I have now computed band gap and effective electron mass for 8 crystals that contain zirconium with PBE, running VASP 6.6.1, and the results are collected in the following table.

```
crystal     structure  band gap (eV)  electron mass (mₑ)
ZrHfNi2Sn2        R3m          0.420                 0.5
Zr2HfGeS8       P-42m          0.760                 0.4
ZrPbS3           Pnma          1.350                 0.8
ZrHfGe2O8        Cmm2          2.313                 0.5
CaZrIn2O6         R32          2.542                 0.5
ZrTi2GeO8          P2          2.670                 1.1
NaZr2BiO6        C2/m          3.292                 1.5
SrZrO3             Cm          3.627                 1.4
```

Among these results, Zr2HfGeS8 has the smallest effective electron mass (0.4 mₑ) and NaZr2BiO6 the largest effective electron mass (1.5 mₑ). I see a general tendency for a larger effective electron mass to go with a larger band gap. The trend does not hold for ZrPbS3 and CaZrIn2O6. Although the effective electron mass of ZrPbS3 is larger (0.8 mₑ compared with 0.5 mₑ), its band gap of 1.350 eV is smaller than the 2.542 eV of CaZrIn2O6. Among the crystals that contain hafnium, 3 in all, the effective electron mass averages 0.5 mₑ, against 1.1 mₑ for the others.

The band gaps here come from PBE, which usually gives values smaller than measured ones. Whether all of these crystals can actually be made is not shown by calculations like these, and some of them exist only on paper.